## Band gaps of crystals of two elements from calculation

The band gaps in this table belong to 15 crystals of two elements and result from calculations with PBE+D3(BJ) in GPAW 26.7.0. All calculations use geometries relaxed beforehand with r2SCAN. The mean atomic mass is not a result of the calculations. It follows directly from the formula.

```
crystal  structure  mean atomic mass (u)  band gap (eV)
CdBi2       I4_122                   177            0.0
InAu2     P6_3/mmc                   170            0.0
HgTe        P3_121                   164            0.7
CaPb2     P6_3/mmc                   151            0.0
Bi2O3      P-42_1c                    93            1.6
ZnSe      wurtzite                    72            1.4
CdO      rock salt                    64            0.0
LiIn         Fd-3m                    61            0.0
Sr3P4         Fdd2                    55            0.9
SnO2        P3_221                    50            1.9
KCl      rock salt                    37            5.1
CaCl2         Pnnm                    37            5.4
GeO2          Pbcn                    35            1.8
MgO      rock salt                    20            4.9
SiO2         I-42d                    20            6.8
```

The mean atomic mass and the band gap mostly move in opposite directions: where the mean atomic mass is higher, the band gap is usually smaller. Compare HgTe and CdO: the mean atomic mass is 164 u for HgTe and 64 u for CdO, while the band gap is 0.7 eV and 0.0 eV. So HgTe has the higher mean atomic mass but a larger band gap. Another exception appears for Bi2O3 and LiIn. The mean atomic mass of Bi2O3 is higher than that of LiIn, at 93 u versus 61 u, but Bi2O3 has a larger band gap: 1.6 eV compared with 0.0 eV.